### Exercise: defect formation energy and gap between filled and empty levels for a set of point defects in crystals that contain phosphorus

Here 7 point defects in crystals that contain phosphorus are set out with their defect formation energy and gap between filled and empty levels. None of these figures is measured: each was computed with r2SCAN in VASP 6.6.1.

| crystal | crystal structure | defect | defect formation energy (eV) | gap between filled and empty levels (eV) |
|---|---|---|---|---|
| PtP2 | Pa-3 | P vacancy, cell of 23 atoms | 3.77 | 0.12 |
| Al3GaAs2P2 | Pm | P-on-Al antisite (site 3 of 3), cell of 32 atoms | 3.47 | 0.32 |
| In5Sb2P3 | R3m | P-on-In antisite (site 5 of 5), cell of 30 atoms | 2.74 | 0.00 |
| Al6As3PN2 | P31m | P-on-N antisite, cell of 36 atoms | 0.60 | 0.39 |
| GaIn2P3 | Imm2 | In-on-Ga antisite, cell of 30 atoms | 0.29 | 1.33 |
| Ga2InP3 | P6_3mc | In-on-Ga antisite (site 2 of 2), cell of 36 atoms | 0.27 | 1.27 |
| Al4As3P | Pmm2 | P-on-As antisite (site 1 of 2), cell of 32 atoms | -0.21 | 1.68 |

- As a general tendency, where the defect formation energy is higher, the gap between filled and empty levels is smaller.
- This does not hold for every pair. Although the defect formation energy of the P vacancy in PtP2 (3.77 eV) is higher than that of the P-on-In antisite in In5Sb2P3 (2.74 eV), the gap between filled and empty levels of the P vacancy in PtP2 is larger: 0.12 eV against 0.00 eV.
- Of all the crystals listed, the P vacancy in PtP2 has the highest defect formation energy (3.77 eV) and the P-on-As antisite in Al4As3P the lowest (-0.21 eV).

All defects are taken as neutral, with energies referred to atoms exchanged with the pure elements.